# Calculated density and mean nearest-neighbour distance of crystals of space group Amm2 that contain oxygen

This table holds the density and mean nearest-neighbour distance that I calculated for 8 crystals of space group Amm2 that contain oxygen. The calculations were done with SevenNet-0 in SevenNet. Unlike the other values, the mean atomic mass follows from the formula alone.

| crystal | density (g/cm³) | mean nearest-neighbour distance (Å) | mean atomic mass (u) |
|---|---|---|---|
| Sr2ZrHfO6 | 6.174 | 2.1856 | 54 |
| HfSnPb2O6 | 9.323 | 2.1510 | 81 |
| ZrHf2MoO8 | 8.290 | 2.0810 | 56 |
| ScNbPb2O6 | 7.416 | 2.0561 | 65 |
| MgZn2CdO4 | 4.897 | 2.0176 | 41 |
| HfGeO3 | 7.077 | 1.9534 | 60 |
| NbInGe2O6 | 5.018 | 1.9412 | 45 |
| Li4TeSeO8 | 3.587 | 1.8316 | 26 |

The mean nearest-neighbour distance and the density tend to rise together: a larger mean nearest-neighbour distance usually comes with a higher density. An exception is Sr2ZrHfO6: its mean nearest-neighbour distance (2.1856 Å) is larger than that of ZrHf2MoO8 (2.0810 Å), yet its density (6.174 g/cm³) is lower than that of ZrHf2MoO8 (8.290 g/cm³). I find the largest mean nearest-neighbour distance for Sr2ZrHfO6 (2.1856 Å) and the smallest for Li4TeSeO8 (1.8316 Å).